Using the unnamed code and r2SCAN, we obtained the electronic permittivity and band gap of 12 crystals that contain germanium, listed in the table that follows.

| crystal | structure | electronic relative permittivity | band gap (eV) |
|---|---|---|---|
| Si9Ge3N16 | P1 | 4.19 | 4.56 |
| GeSnS4 | I-4 | 5.20 | 2.59 |
| Ge2SnN4 | Pm | 5.33 | 1.53 |
| ZrSi3Ge2O12 | P1 | 2.71 | 5.13 |
| GeO2 | P3_121 | 2.95 | 4.22 |
| Si2GeN4 | I-42d | 4.68 | 3.91 |
| GeN2 | Pa-3 | 6.70 | 2.96 |
| Ge3N4 | P6_3/m | 4.77 | 2.67 |
| Mg2SiGeN4 | I-4 | 4.42 | 4.04 |
| HfGeO4 | Cmmm | 4.32 | 2.26 |
| Ge3N4 | P31c | 4.78 | 2.77 |
| SrAl2Ge2O8 | P-3 | 2.63 | 4.56 |

As a rule, though not a strict one, the electronic permittivity decreases as the band gap increases. One exception is given by GeN2 and HfGeO4: the band gap is larger for GeN2 (2.96 eV) than for HfGeO4 (2.26 eV), while the electronic permittivity is higher for GeN2 (6.70) than for HfGeO4 (4.32). Averaged over the 4 crystals that contain oxygen, the electronic permittivity is 3.15. For the remaining crystals it is 5.01.

Calculations of this kind do not tell us whether all of these crystals can be made, and some of them exist only on paper.